### Work function, surface energy and density of states near the Fermi level for a set of films that contain yttrium

The work function, surface energy and density of states near the Fermi level of 15 films that contain yttrium were obtained from PBEsol calculations run in GPAW 26.7.0, and the results are tabulated here.

| crystal | crystal structure | film | work function (eV) | surface energy (J/m²) | DOS within 0.2 eV of the Fermi level (states/eV per atom) |
|---|---|---|---|---|---|
| YTi2S4I(101) | P4/mmm | 8.3 Å | 4.8 | 0.116 | 0.6 |
| YNiSi3(100) | Cmmm | 7.8 Å | 4.3 | 1.697 | 0.5 |
| YVAl6(100) | I4mm | 8.0 Å | 4.2 | 1.411 | 0.6 |
| YGa3(111) | Cu3Au type | 14.6 Å | 4.1 | 1.038 | 0.4 |
| YAl2Ge2(11-20) | P-3m1 | 6.4 Å | 4.0 | 1.048 | 0.3 |
| LaYAl6(11-20) | P-6m2 | 12.9 Å | 3.7 | 1.301 | 0.5 |
| YRh(110) | CsCl type | 19.1 Å | 3.6 | 1.416 | 0.6 |
| Y3Si2I(11-20) | P-3m1 | 8.3 Å | 3.5 | 1.202 | 0.5 |
| Y2Mn2AlSb(010) | Amm2 | 7.9 Å | 3.4 | 1.225 | 0.9 |
| Y2In(11-20) | P6_3/mmc | 5.3 Å | 3.3 | 1.019 | 1.6 |
| YTiGe(100) | P4/nmm | 4.0 Å | 3.2 | 1.649 | 1.8 |
| YGaPt(10-10) | P-62m | 6.3 Å | 3.1 | 1.639 | 0.8 |
| LaY2(11-20) | P-6m2 | 5.4 Å | 2.9 | 1.032 | 2.0 |
| Y2C(10-11) | R-3m | 12.2 Å | 2.7 | 1.272 | 1.0 |
| YS(001) | rock salt | 10.9 Å | 2.5 | 0.746 | 0.5 |

No clear relation between the work function and the surface energy was seen in this table. No crystal in the table had a surface energy above that of YNiSi3(100), which was 1.697 J/m², or below that of YTi2S4I(101), which was 0.116 J/m².